## Crystals that contain phosphorus: formation energy, basal-plane lattice thermal conductivity at 300 K and mean nearest-neighbour distance

Below you'll find 8 crystals that contain phosphorus with their formation energy, basal-plane lattice thermal conductivity at 300 K and mean nearest-neighbour distance. These are calculated values. The method was PET-OMat-S, run in UPET.

| crystal | formation energy (eV/atom) | basal-plane lattice thermal conductivity at 300 K (W/(m K)) | mean nearest-neighbour distance (Å) |
|---|---|---|---|
| BP (wurtzite) | -0.409 | 378.6 | 1.9653 |
| AlGa3P4 (I-42m) | -0.473 | 46.8 | 2.3820 |
| Al2In3P5 (I-4m2) | -0.373 | 30.2 | 2.4829 |
| GaIn2AsP2 (I-4m2) | -0.259 | 21.1 | 2.5192 |
| GaInBP3 (P3m1) | -0.030 | 7.0 | 2.2117 |
| BaMg2AsP (P3m1) | -0.937 | 4.5 | 2.7945 |
| Ca2PBr (R-3m) | -1.626 | 2.5 | 2.9338 |
| Ba2PBr (R-3m) | -1.636 | 1.9 | 3.2932 |

- GaInBP3 comes out with the highest formation energy, -0.030 eV/atom. At the other end is Ba2PBr, with -1.636 eV/atom.
- Formation energy and mean nearest-neighbour distance mostly move in opposite directions. Where the formation energy is higher, the mean nearest-neighbour distance is usually smaller.
- Compare GaIn2AsP2 with BP. GaIn2AsP2 has the higher formation energy of the two, -0.259 eV/atom against -0.409 eV/atom. Its mean nearest-neighbour distance is still larger, 2.5192 Å against 1.9653 Å.